# Computed density, maximum zone-centre phonon frequency without LO shift and mean nearest-neighbour distance of crystals that contain nickel

This entry records density, maximum zone-centre phonon frequency without LO shift and mean nearest-neighbour distance of 17 crystals that contain nickel. The values were calculated with rigid-ion Morse, using LAMMPS.

```json
[
  {"crystal": "Ti2CoNiO6", "structure": "R3", "density (g/cm³)": 4.895, "max. phonon at Γ, no LO shift (cm⁻¹)": 796, "mean nearest-neighbour distance (Å)": 1.93},
  {"crystal": "Mg4NiO5", "structure": "C2/m", "density (g/cm³)": 4.141, "max. phonon at Γ, no LO shift (cm⁻¹)": 666, "mean nearest-neighbour distance (Å)": 2.11},
  {"crystal": "TiNi4GeO8", "structure": "F-43m", "density (g/cm³)": 5.536, "max. phonon at Γ, no LO shift (cm⁻¹)": 865, "mean nearest-neighbour distance (Å)": 1.85},
  {"crystal": "CoNi5O6", "structure": "P-3m1", "density (g/cm³)": 6.709, "max. phonon at Γ, no LO shift (cm⁻¹)": 717, "mean nearest-neighbour distance (Å)": 2.10},
  {"crystal": "Co2Ni3O5", "structure": "R-3m", "density (g/cm³)": 6.657, "max. phonon at Γ, no LO shift (cm⁻¹)": 706, "mean nearest-neighbour distance (Å)": 2.10},
  {"crystal": "NiSnO3", "structure": "R3c", "density (g/cm³)": 6.763, "max. phonon at Γ, no LO shift (cm⁻¹)": 797, "mean nearest-neighbour distance (Å)": 2.02},
  {"crystal": "TiNi4SnO8", "structure": "F-43m", "density (g/cm³)": 5.721, "max. phonon at Γ, no LO shift (cm⁻¹)": 867, "mean nearest-neighbour distance (Å)": 1.92},
  {"crystal": "NiO", "structure": "zinc blende", "density (g/cm³)": 5.220, "max. phonon at Γ, no LO shift (cm⁻¹)": 467, "mean nearest-neighbour distance (Å)": 1.98},
  {"crystal": "ZrTiNi2O6", "structure": "R3", "density (g/cm³)": 5.299, "max. phonon at Γ, no LO shift (cm⁻¹)": 800, "mean nearest-neighbour distance (Å)": 1.98},
  {"crystal": "Li2ZrNiO4", "structure": "C2/m", "density (g/cm³)": 4.656, "max. phonon at Γ, no LO shift (cm⁻¹)": 786, "mean nearest-neighbour distance (Å)": 2.06},
  {"crystal": "Ti2ZnNiO6", "structure": "R3", "density (g/cm³)": 5.054, "max. phonon at Γ, no LO shift (cm⁻¹)": 800, "mean nearest-neighbour distance (Å)": 1.92},
  {"crystal": "MgNi2O3", "structure": "P-3m1", "density (g/cm³)": 5.644, "max. phonon at Γ, no LO shift (cm⁻¹)": 714, "mean nearest-neighbour distance (Å)": 2.10},
  {"crystal": "Zn2Ni3O5", "structure": "R-3m", "density (g/cm³)": 7.030, "max. phonon at Γ, no LO shift (cm⁻¹)": 715, "mean nearest-neighbour distance (Å)": 2.09},
  {"crystal": "NiO", "structure": "rock salt", "density (g/cm³)": 6.746, "max. phonon at Γ, no LO shift (cm⁻¹)": 356, "mean nearest-neighbour distance (Å)": 2.09},
  {"crystal": "Mg3NiSi2O8", "structure": "Pmc2_1", "density (g/cm³)": 3.566, "max. phonon at Γ, no LO shift (cm⁻¹)": 913, "mean nearest-neighbour distance (Å)": 1.74},
  {"crystal": "MgNiO2", "structure": "R-3m", "density (g/cm³)": 5.102, "max. phonon at Γ, no LO shift (cm⁻¹)": 706, "mean nearest-neighbour distance (Å)": 2.10},
  {"crystal": "MgTi2NiO6", "structure": "R3", "density (g/cm³)": 4.353, "max. phonon at Γ, no LO shift (cm⁻¹)": 799, "mean nearest-neighbour distance (Å)": 1.93}
]
```

- The maximum zone-centre phonon frequency without LO shift ranged from 356 cm⁻¹ for NiO (rock salt) to 913 cm⁻¹ for Mg3NiSi2O8.
- A tendency showed between maximum zone-centre phonon frequency without LO shift and mean nearest-neighbour distance: as one rose, the other mostly fell.
- Against this tendency, CoNi5O6 had a higher maximum zone-centre phonon frequency without LO shift than NiO (zinc blende) (717 cm⁻¹ and 467 cm⁻¹) but a larger mean nearest-neighbour distance (2.10 Å and 1.98 Å).
- Of the crystals listed, 6 contain titanium. Their mean maximum zone-centre phonon frequency without LO shift was 821 cm⁻¹, that of the others 686 cm⁻¹.